Below are Poisson's ratio, bulk modulus and elastic constant C13 of 9 crystals of space group I-42m, calculated with PBEsol using the unnamed code.

| crystal | Poisson's ratio | bulk modulus (GPa) | C13 (GPa) |
|---|---|---|---|
| HfZnCu2S4 | 0.405 | 85 | 73 |
| CdAg2GeSe4 | 0.379 | 56 | 50 |
| InCd2AgSe4 | 0.372 | 53 | 47 |
| KMg2InS4 | 0.344 | 34 | 34 |
| Li2CdSiTe4 | 0.343 | 30 | 23 |
| MgCu2GeTe4 | 0.332 | 52 | 43 |
| In2HgTe4 | 0.278 | 28 | 20 |
| KLi2AsO4 | 0.260 | 57 | 34 |
| Ga4GeSb2Te | 0.253 | 51 | 37 |

The highest Poisson's ratio belongs to HfZnCu2S4 (0.405) and the lowest to Ga4GeSb2Te (0.253). Where the elastic constant C13 is higher, the Poisson's ratio is mostly higher as well. Ga4GeSb2Te breaks the pattern relative to Li2CdSiTe4, with a higher elastic constant C13 (37 GPa vs 23 GPa) but a lower Poisson's ratio (0.253 vs 0.343).